**Elastic constant C12 and elastic constant C13 of crystals of space group P3m1**

This table lists 10 crystals of space group P3m1. For each one it gives the elastic constant C12 and elastic constant C13. All values were calculated with PW91 in SIESTA.

```
crystal,C12 (GPa),C13 (GPa)
MgCdTe2,32,24.85
SiSn,33,24.95
HgCdTe2,33,25.33
Cd3TeSeS,39,33.49
Cd2SeS,48,41.11
HgCdSe2,49,38.98
Si2PbC3,70,47.66
Si2SnC3,77,53.71
MgSnN2,82,61.99
GaAlN2,115,85.70
```

For the elastic constant C12, the two ends are GaAlN2 at 115 GPa and MgCdTe2 at 32 GPa. Put the elastic constant C13 next to the elastic constant C12. Mostly, when one goes up, so does the other. Here's an exception. The elastic constant C13 of Cd2SeS, 41.11 GPa, is higher than the 38.98 GPa of HgCdSe2. Even so, the elastic constant C12 of Cd2SeS is lower: 48 GPa, where HgCdSe2 has 49 GPa. Average the elastic constant C12 over the 5 crystals that contain cadmium. You get 40 GPa. Over the rest, 75 GPa.